**Calculated band gaps for crystals that contain gallium**

For 8 crystals that contain gallium we have calculated the band gaps with PBE, and the runs were done in GPAW. The results are tabulated below. The crystal structures had been relaxed beforehand with PBEsol. Mean atomic masses are worked out from the formulae alone and are not part of the computed results.

```
crystal,mean atomic mass (u),band gap (eV)
Ga2In4SbAs5 (C2),91.26,0.0
AlGa4Bi5 (I-4),135.08,0.0
Ga4NiCu4Ir (P4mm),78.40,0.0
Ga2Pt (antifluorite),111.51,0.0
Ga5InAs6 (Pmm2),76.08,0.2
GaAlSb2 (Cm),85.06,0.6
Al2Ga2As3P (Amm2),56.14,1.2
GaAlP2 (Pmn2_1),39.66,1.6
```

Mean band gap: 0.8 eV for the 4 crystals that contain aluminium, 0.1 eV for all the others. Taken across the table, the crystals with the higher mean atomic mass mostly show the smaller band gap. It does not hold for GaAlSb2 against Ga4NiCu4Ir: mean atomic mass 85.06 u against 78.40 u, but band gap 0.6 eV against 0.0 eV, so the band gap of GaAlSb2 is larger.